Calculated density, Young's modulus and volume per atom for crystals of space group P3m1

Listed here are 13 crystals of space group P3m1, each with its density, Young's modulus and volume per atom as calculated in UPET 0.3.1 at the PET-MAD-S 1.6 level.

| crystal | density (g/cm³) | Young's modulus (GPa) | volume per atom (Å³) |
|---|---|---|---|
| MgSnTeSe | 4.3 | 15 | 33.80 |
| Sr4AlIn3Sn4 | 5.4 | 58 | 30.92 |
| Zn3CdTe4 | 5.6 | 53 | 30.10 |
| Ca2PCl | 2.1 | 27 | 28.59 |
| Hg4TeS3 | 7.5 | 37 | 28.31 |
| Si4Ge2SnC | 4.1 | 110 | 19.73 |
| Na3Li3P2 | 1.6 | 25 | 19.12 |
| ScGaAsN | 4.7 | 107 | 18.17 |
| Nb2W3Mo | 13.9 | 224 | 16.57 |
| Ta2SiSnC4 | 8.4 | 192 | 13.70 |
| InAlN2 | 5.5 | 215 | 12.87 |
| YScInN3 | 6.3 | 264 | 12.81 |
| Y3ScIn4B4N12 | 5.4 | 127 | 12.47 |

There is a general tendency for the volume per atom to be smaller in crystals whose Young's modulus is higher, with some exceptions. Sr4AlIn3Sn4 and Na3Li3P2 break the pattern: Sr4AlIn3Sn4 has the higher Young's modulus of the two (58 GPa versus 25 GPa), and still its volume per atom (30.92 Å³) is larger than that of Na3Li3P2 (19.12 Å³). A further exception is found in Nb2W3Mo and Y3ScIn4B4N12, where Nb2W3Mo has the higher Young's modulus of the two (224 GPa versus 127 GPa) while its volume per atom (16.57 Å³) is larger than that of Y3ScIn4B4N12 (12.47 Å³).